**Crystals of two elements: band gap and formation energy**

This table collects band gap and formation energy for 12 crystals of two elements, each calculated with PBEsol+D3(BJ) in Quantum ESPRESSO.

| crystal | band gap (eV) | formation energy (eV/atom) |
|---|---|---|
| BP (wurtzite) | 0.7 | −0.442 |
| Sb2Te3 (R-3m) | 0.0 | −0.114 |
| SiO2 (Ama2) | 5.8 | −2.879 |
| BN (wurtzite) | 4.9 | −1.434 |
| Mg3As2 (Pn-3m) | 0.8 | −0.413 |
| SiO2 (rutile) | 5.6 | −2.897 |
| SiO2 (P6_222) | 5.6 | −2.880 |
| HgSe (rock salt) | 0.0 | −0.113 |
| HgO (I4/mmm) | 0.0 | −0.255 |
| Na2Se (antifluorite) | 2.1 | −1.062 |
| HgS (rock salt) | 0.0 | −0.181 |
| BAs (wurtzite) | 1.0 | −0.019 |

The band gap changes without a fixed direction along BN 4.9 eV, BP 0.7 eV, BAs 1.0 eV, in which a single element moves down its group. As a rule, the entries with a larger band gap are those with a lower formation energy.

BAs and HgO go against this: BAs has the larger band gap of the two (1.0 eV against 0.0 eV), yet its formation energy is higher, −0.019 eV/atom against −0.255 eV/atom. The mean band gap is 5.7 eV among the 3 crystals that contain silicon and 1.1 eV among the others.